All values in the table are calculated. They cover the lattice parameter a and bulk modulus of 14 crystals of space group P-42m that contain phosphorus and come from PET-OMat-S runs in UPET 0.3.1.

| crystal | a (Å) | bulk modulus (GPa) |
|---|---|---|
| In4SbAsP2 | 6.18 | 48.42 |
| B4SbAs2P | 4.87 | 122.19 |
| SrLiAlIn2P4 | 6.22 | 49.79 |
| Al4SbAs2P | 5.80 | 64.06 |
| Ga4Sb2AsP | 5.93 | 52.88 |
| SrLiAl2InP4 | 5.90 | 54.33 |
| In4Sb2AsP | 6.36 | 42.63 |
| Ga4SbAs2P | 5.82 | 57.45 |
| B4As2PN | 4.48 | 164.39 |
| Al4Sb2AsP | 5.91 | 59.27 |
| AlIn7P8 | 5.90 | 61.27 |
| In4SbAs2P | 6.25 | 46.12 |
| In4As2PN | 5.83 | 60.88 |
| Al4As2PN | 5.32 | 88.47 |

In most cases a crystal with a larger lattice parameter a has a lower bulk modulus. The tendency does not hold for AlIn7P8 against Ga4SbAs2P: the lattice parameter a is larger for AlIn7P8 (5.90 Å against 5.82 Å), whereas its bulk modulus is higher (61.27 GPa against 57.45 GPa). Down the group the bulk modulus drops steadily: B4SbAs2P 122.19 GPa, Al4SbAs2P 64.06 GPa, Ga4SbAs2P 57.45 GPa, In4SbAs2P 46.12 GPa. Of the crystals listed, 3 contain nitrogen. Their mean bulk modulus is 104.58 GPa, compared with 59.86 GPa for the rest. Whether each of these crystals can actually be made is not something these calculations show. Some exist only on paper.